Films with (110) faces: density of states near the Fermi level and work function

For 12 films with (110) faces, the table reports the density of states near the Fermi level and work function, computed at the LDA level in VASP. Structural relaxation was carried out separately, with PBE, before the properties were computed.

```
crystal          crystal structure                     film  DOS within 0.2 eV of the Fermi level (states/eV per atom)  work function (eV)
IrO2(110)                   rutile                   16.0 Å                                                      0.627                 6.4
Co3Pd2Si5(110)                   –  10 Å, Pd at the surface                                                      0.646                 5.3
PdSe2(110)                    Pa-3                    6.6 Å                                                      0.627                 5.3
CoNiSi2(110)                  Pmm2                    8.7 Å                                                      0.570                 5.1
W(110)                         bcc                    9.0 Å                                                      0.776                 5.1
V2BC(110)                   P4/mmm                    4.2 Å                                                      0.620                 4.9
TiMoSi2Ge2(110)               F222                    4.2 Å                                                      0.552                 4.9
CoTe2(110)                    Pa-3                    4.4 Å                                                      0.978                 4.9
WSi2(110)                   I4/mmm                   11.4 Å                                                      0.512                 4.6
TiAlNi2(110)               Heusler                    4.2 Å                                                      1.184                 4.5
TiW2(110)                     C2/m                    7.8 Å                                                      1.125                 4.2
LaC2(110)                   I4/mmm                   14.0 Å                                                      0.326                 2.8
```

Values of the density of states near the Fermi level lie between 0.326 states/eV per atom, for LaC2(110), and 1.184 states/eV per atom, for TiAlNi2(110). Within the present data, the density of states near the Fermi level gives little indication of the work function.

Separating the 3 crystals that contain titanium from the others gives mean values of the density of states near the Fermi level of 0.954 states/eV per atom and 0.631 states/eV per atom, respectively. Although their density of states near the Fermi level is almost equal, 0.627 states/eV per atom for IrO2(110) and 0.620 states/eV per atom for V2BC(110), the work function differs markedly: 6.4 eV against 4.9 eV.